For each of 11 crystals of space group R3m that contain phosphorus, the table gives Debye temperature, elastic constant C12 and elastic constant C13. The values come from calculations with PET-OMAD-S, carried out in UPET 0.3.1.

```json
[
  {"crystal": "NbVPC", "elastic Debye temperature (K)": 554.8, "C12 (GPa)": 122, "C13 (GPa)": 173.55},
  {"crystal": "InBPN", "elastic Debye temperature (K)": 490.4, "C12 (GPa)": 72, "C13 (GPa)": 69.52},
  {"crystal": "B5SbAs2P2", "elastic Debye temperature (K)": 637.5, "C12 (GPa)": 68, "C13 (GPa)": 53.72},
  {"crystal": "Ga2In5P7", "elastic Debye temperature (K)": 309.1, "C12 (GPa)": 45, "C13 (GPa)": 39.70},
  {"crystal": "Al5SbAs2P2", "elastic Debye temperature (K)": 369.1, "C12 (GPa)": 47, "C13 (GPa)": 38.01},
  {"crystal": "Al4As3P", "elastic Debye temperature (K)": 391.4, "C12 (GPa)": 46, "C13 (GPa)": 37.94},
  {"crystal": "GaIn3As2P2", "elastic Debye temperature (K)": 268.4, "C12 (GPa)": 41, "C13 (GPa)": 35.39},
  {"crystal": "Ga5SbAs2P2", "elastic Debye temperature (K)": 313.7, "C12 (GPa)": 41, "C13 (GPa)": 33.88},
  {"crystal": "In5SbAs2P2", "elastic Debye temperature (K)": 233.8, "C12 (GPa)": 37, "C13 (GPa)": 31.93},
  {"crystal": "In8SbAs4P3", "elastic Debye temperature (K)": 242.6, "C12 (GPa)": 38, "C13 (GPa)": 31.79},
  {"crystal": "Ga5Sb2As2P", "elastic Debye temperature (K)": 285.9, "C12 (GPa)": 35, "C13 (GPa)": 31.12}
]
```

The highest Debye temperature in the table belongs to B5SbAs2P2 (637.5 K), the lowest Debye temperature to In5SbAs2P2 (233.8 K). Crystals with a higher Debye temperature tend to have a higher elastic constant C12. An exception is Ga5Sb2As2P: its Debye temperature is higher than that of In8SbAs4P3 (285.9 K against 242.6 K), but its elastic constant C12 is lower (35 GPa against 38 GPa). Splitting the table into the 4 crystals that contain gallium and the rest gives a mean Debye temperature of 294.3 K for the first group and 417.1 K for the second.